Listed below are the change in volume per atom and distance to the site's neighbours of 11 point defects in crystals that contain antimony. All values were calculated with PBEsol using the unnamed code.

```
crystal     crystal structure                                                                defect  change in volume (%)  mean distance to neighbours (Å)
ScPd6Sb                P4/mmm                                            Ga-doped, cell of 32 atoms                -1.062                            2.768
Ga4CdSb4Se                R3m                                             S-doped, cell of 30 atoms                -1.052                            2.501
CdSbS2Br                 C2/m                                                              16.7% Se                -0.604                            2.681
Mg3Sb2                  P-3m1  Ag-doped, −1.5% biaxial strain in the (0001) plane, cell of 45 atoms                -0.480                            3.025
Ti2GaPt2Sb              I-42d                                             V-doped, cell of 24 atoms                -0.350                            2.853
GdSb                rock salt                                                              12.5% Mg                 0.351                            3.190
AlGa2SbP2                Imm2  Ge-doped, −2.25% biaxial strain in the (001) plane, cell of 30 atoms                 0.506                            2.506
LaPd2Sb2               P4/nmm                                                                25% Pb                 1.122                            2.733
Ga7SbAs3P3               Imm2                                            Sn-doped, cell of 28 atoms                 1.751                            2.579
In7SbAs6                I-4m2                                                              14.3% Sn                 1.909                            2.743
GaInSb2                   R3m                                                                25% Te                 4.247                            2.925
```

Among the crystals listed, the change in volume per atom is largest for GaInSb2 with 25% Te at 4.247 % and smallest for Ga-doped ScPd6Sb at -1.062 %. No clear relation between the change in volume per atom and the distance to the site's neighbours is seen in this table.